Let's look at 9 crystals of space group R-3m. We use SevenNet with SevenNet-l3i5 to calculate their shear modulus, longitudinal speed of sound and transverse speed of sound, and the table sums them up.

| crystal | shear modulus (GPa) | longitudinal speed of sound (km/s) | transverse speed of sound (km/s) |
|---|---|---|---|
| Ti2Co3Ir3 | 79 | 5.0 | 2.445 |
| CoCu | 70 | 5.8 | 2.809 |
| Zr4SiO10 | 54 | 7.3 | 3.063 |
| Rh3Ge2Se2 | 30 | 3.7 | 1.874 |
| AlCuTe2 | 22 | 3.7 | 1.867 |
| GaInSb2 | 13 | 3.2 | 1.413 |
| InAgS2 | 12 | 3.7 | 1.582 |
| AlAgTe2 | 8 | 3.1 | 1.137 |
| Cs4NbAlBr12 | 3 | 1.7 | 0.904 |

Ti2Co3Ir3 has the highest shear modulus in the table, 79 GPa, and Cs4NbAlBr12 has the lowest, 3 GPa. When the transverse speed of sound goes up, the shear modulus mostly goes up with it.

Compare Zr4SiO10 with Ti2Co3Ir3. With 3.063 km/s against 2.445 km/s, Zr4SiO10 has the higher transverse speed of sound, yet its shear modulus of 54 GPa comes out lower than the 79 GPa we find for Ti2Co3Ir3. We get a mean shear modulus of 11 GPa for the 3 crystals that contain aluminium and 43 GPa for all the others.